### Computed net spin moment per atom and band gap on the k-point mesh of selected crystals that contain germanium

The table lists the net spin moment per atom and band gap on the k-point mesh of 10 crystals that contain germanium, calculated with PBE+U in VASP. A gap below 0.1 eV counts as zero. Mean atomic masses were computed from the formula of each crystal and are not results of the calculations. Whether each of these crystals can be made is not determined by these calculations, and some are known only on paper.

| crystal | structure | mean atomic mass (u) | net moment per atom (μB) | gap on the k-point mesh (eV) |
|---|---|---|---|---|
| CsNiGeO4 | P6_3 | 47 | 0.00 | 1.83 |
| Cs4NiGe2O7 | P-1 | 61 | 0.00 | 2.54 |
| RbMnGeO4 | Pna2_1 | 40 | 0.00 | 1.39 |
| GdAuGe3 | Cmmm | 114 | 0.00 | 0.00 |
| Ca2MnGe2O8 | P4bm | 31 | 0.00 | 1.52 |
| VIn6Ge2O9 | I4/mmm | 57 | 0.17 | 0.00 |
| GdV6Si2Ge4 | P6/mmm | 62 | 0.54 | 0.00 |
| Eu2Zn6Ge3 | P-62m | 83 | 1.29 | 0.00 |
| Gd4Zn5Ge6 | Cmc2_1 | 93 | 1.88 | 0.00 |
| Gd3Mn2Ge3 | Cmcm | 100 | 1.93 | 0.00 |

For the 5 crystals that contain oxygen, the mean net spin moment per atom is 0.03 μB. For the remaining crystals it is 1.13 μB. For most pairs of crystals in the table, the one with the larger net spin moment per atom has the smaller band gap on the k-point mesh.